**Results for crystals with the cubic perovskite structure that contain hydrogen: Poisson's ratio, volume per atom, Debye temperature and Young's modulus**

I used Quantum ESPRESSO with PBEsol to calculate the Poisson's ratio, volume per atom, Debye temperature and Young's modulus for 8 crystals with the cubic perovskite structure that contain hydrogen. The table gives the values I obtained.

```json
[
  {"crystal": "LiPbH3", "Poisson's ratio": 0.2800, "volume per atom (Å³)": 10.4, "elastic Debye temperature (K)": 282.8, "Young's modulus (GPa)": 61},
  {"crystal": "LiSrH3", "Poisson's ratio": 0.0981, "volume per atom (Å³)": 10.5, "elastic Debye temperature (K)": 602.4, "Young's modulus (GPa)": 111},
  {"crystal": "BaLiH3", "Poisson's ratio": 0.1157, "volume per atom (Å³)": 12.3, "elastic Debye temperature (K)": 463.7, "Young's modulus (GPa)": 96},
  {"crystal": "KMgH3", "Poisson's ratio": 0.1492, "volume per atom (Å³)": 12.5, "elastic Debye temperature (K)": 618.0, "Young's modulus (GPa)": 78},
  {"crystal": "CsCdH3", "Poisson's ratio": 0.2257, "volume per atom (Å³)": 15.2, "elastic Debye temperature (K)": 296.7, "Young's modulus (GPa)": 66},
  {"crystal": "CsCaH3", "Poisson's ratio": 0.1778, "volume per atom (Å³)": 18.7, "elastic Debye temperature (K)": 318.1, "Young's modulus (GPa)": 49},
  {"crystal": "CsSrH3", "Poisson's ratio": 0.2043, "volume per atom (Å³)": 22.1, "elastic Debye temperature (K)": 251.0, "Young's modulus (GPa)": 37},
  {"crystal": "CsBaH3", "Poisson's ratio": 0.2575, "volume per atom (Å³)": 26.9, "elastic Debye temperature (K)": 188.9, "Young's modulus (GPa)": 25}
]
```

When I compared the volume per atom with the Young's modulus, a larger volume per atom was most of the time linked to a lower Young's modulus. For BaLiH3 and LiPbH3, the relation is reversed. The volume per atom of BaLiH3 is larger (12.3 Å³ against 10.4 Å³), but its Young's modulus is higher (96 GPa against 61 GPa).